### Table of surface energy and mean nearest-neighbour distance for films with (0001) faces

We calculated the surface energy and mean nearest-neighbour distance of 17 films with (0001) faces with MACE-MPA-0 as implemented in MACE 0.3.16, and the values are collected in the table.

```
crystal         crystal structure    film  surface energy (J/m²)  mean nearest-neighbour distance (Å)
CO2(0001)                  P3_121   4.6 Å                   −1.0                               1.2974
TiOF(0001)                   R-3m  17.3 Å                   −0.1                               2.0922
Al2S3(0001)                  R-3c   8.2 Å                    0.0                               2.3798
BaPb3(0001)                  R-3m  14.3 Å                    0.3                               3.4102
WPb2(0001)                 P6_222  10.1 Å                    0.3                               2.8720
CaMg2Bi2(0001)              P-3m1  22.8 Å                    0.5                               2.9861
Mg3Sn(0001)              P6_3/mmc   5.2 Å                    0.5                               3.1517
Lu2O3(0001)                 P-3m1  17.3 Å                    0.7                               2.2177
Mg3Au(0001)              P6_3/mmc  17.1 Å                    0.8                               2.7638
MoSiSn(0001)               P3_212   9.3 Å                    0.8                               2.6223
Pt4B(0001)                   R-3m   5.3 Å                    1.2                               2.2864
Sc2O3(0001)                  R-3c   7.2 Å                    1.2                               2.0416
Pt2Si3(0001)             P6_3/mmc   6.1 Å                    1.4                               2.4285
Ti(0001)                      hcp   4.6 Å                    1.8                               2.7060
VSi2(0001)                 P6_422  10.5 Å                    1.9                               2.4736
CoNi3(0001)              P6_3/mmc   6.0 Å                    2.1                               2.4551
Co(0001)                      hcp   6.0 Å                    2.3                               2.4559
```

Within this table, the surface energy could not be predicted from the mean nearest-neighbour distance. Among these crystals, the mean nearest-neighbour distance reached its maximum of 3.4102 Å for BaPb3(0001) and its minimum of 1.2974 Å for CO2(0001).